Below are r2SCAN results for 8 tungsten-doped crystals. The calculations were run in the unnamed plane-wave code and give the maximum gap near the Fermi level and change in volume per atom of each crystal.

| crystal | crystal structure | defect | max. gap near the Fermi level (eV) | change in volume (%) |
|---|---|---|---|---|
| LaVO4 | I4_1/amd | W-doped, cell of 36 atoms | 3.5 | 1.4 |
| PbSb2O6 | P-31m | W-doped, cell of 54 atoms | 1.9 | −0.2 |
| CdSiP2 | I-42d | W-doped, cell of 32 atoms | 0.6 | −1.2 |
| SiC | P6_3mc | W-doped, cell of 32 atoms | 1.4 | 2.6 |
| TiO2 | Pnma | W-doped, cell of 24 atoms | 2.6 | 1.5 |
| ZrO2 | P2_1/c | W-doped, cell of 24 atoms | 2.5 | −1.2 |
| ZnS | wurtzite | W-doped, cell of 36 atoms | 2.2 | 0.5 |
| ZrSiO4 | I4_1/amd | W-doped, cell of 48 atoms | 2.8 | −0.5 |

Within this set, the change in volume per atom does not follow the maximum gap near the Fermi level in any evident way.